Density, lattice parameter a and refractive index at 193 nm in a set of crystals of space group Fm-3m

The table below lists the density, lattice parameter a and refractive index at 193 nm of 6 crystals of space group Fm-3m, calculated with PBEsol in GPAW 26.7.0. The column for mean atomic mass requires no calculation, since it is determined by the chemical formula.

| crystal | density (g/cm³) | a (Å) | mean atomic mass (u) | refractive index at 193 nm |
|---|---|---|---|---|
| TiSnCl6 | 2.38 | 10.1888 | 47 | 1.008 |
| TiSnH6 | 2.74 | 7.4768 | 22 | 0.905 |
| CoNi7 | 9.35 | 6.9361 | 59 | 1.041 |
| ScTaSn2O6 | 7.06 | 8.0735 | 56 | 1.615 |
| TiSnF6 | 3.04 | 8.4937 | 35 | 0.500 |
| TiSnBr6 | 3.44 | 10.7676 | 81 | 1.400 |

In general, the refractive index at 193 nm is higher where the mean atomic mass is higher. The trend does not hold for all pairs. The mean atomic mass of CoNi7 is higher than that of ScTaSn2O6 (59 u against 56 u), but its refractive index at 193 nm is lower (1.041 against 1.615). Descending one group of the periodic table in the series TiSnF6 0.500, TiSnCl6 1.008, TiSnBr6 1.400, the refractive index at 193 nm increases at every step.